## Crystals that contain niobium, with computed densities of states near the Fermi level

For 15 crystals that contain niobium, the densities of states near the Fermi level were calculated with r2SCAN+rVV10, using VASP, and the results are collected in the following table. The crystal structures had been relaxed with PBEsol before these calculations were made. The mean atomic mass is included for reference. It is fixed by the formula and does not come from the calculations.

```
crystal,mean atomic mass (u),DOS within 0.2 eV of the Fermi level (states/eV per atom)
NbN (wurtzite),53.5,0.260
Nb2Cr2CN (P4mm),52.6,0.389
NbSi4Ge4C (R3m),50.8,0.395
NbPS (Immm),52.0,0.591
ZrNbPb2O6 (Pmm2),69.5,0.269
TiNbAl2Co4 (Pmm2),53.8,0.833
NbSi2 (P6_222),49.7,0.365
Ti2NbCN2 (Immm),38.1,0.351
NbVC2 (R-3m),42.0,0.411
HfNb4C2N3 (R3m),61.6,0.314
NbPt2Te6 (C2/m),138.7,0.509
TiNb2CN2 (P-3m1),45.6,0.405
Hf2NbCN2 (Immm),81.7,0.291
NbSi2 (P6_422),49.7,0.364
Nb3MoO6 (R3),47.1,0.605
```

If the crystals are sorted by density of states near the Fermi level, the values of mean atomic mass show no recognisable trend. The highest density of states near the Fermi level in the table is found for TiNbAl2Co4, at 0.833 states/eV per atom, and the lowest density of states near the Fermi level for NbN, at 0.260 states/eV per atom. The table may be divided into the 6 crystals that contain nitrogen and the others. The mean density of states near the Fermi level is 0.335 states/eV per atom in the first group and 0.482 states/eV per atom in the second.

The calculations do not decide whether all the crystals can be made, and some of them have not been made at all.